We calculated the distance to the site's neighbours and change in volume per atom for 7 point defects in crystals that contain arsenic and collected the results in the table below. The method was GFN1-xTB, and the program was tblite 0.8.0.

```
crystal,crystal structure,defect,mean distance to neighbours (Å),change in volume (%)
BAs,P-6m2,12.5% Ge,1.963,5.0
AlGa2As2P,Pm,"Be-doped, cell of 24 atoms",2.333,-2.6
AlAs,I-4m2,"Se-doped, −1% biaxial strain in the (001) plane, cell of 54 atoms",2.482,0.8
AlGa2As3,Cm,16.7% S,2.491,1.4
GaAlAs2,P3m1,"Ge-doped, −0.8% biaxial strain in the (0001) plane, cell of 36 atoms",2.585,0.4
Al2Ga3As5,R3m,"Sn-doped, cell of 30 atoms",2.613,2.3
Al2In3As5,R3m,"Pb-doped, cell of 40 atoms",2.729,1.1
```

The change in volume per atom was largest for BAs with 12.5% Ge at 5.0 % and smallest for Be-doped AlGa2As2P at -2.6 %. We looked for a trend between the distance to the site's neighbours and the change in volume per atom and did not find one in this table. Averaged over the 4 crystals that contain gallium, the change in volume per atom was 0.4 %. Averaged over the others, it was 2.3 %.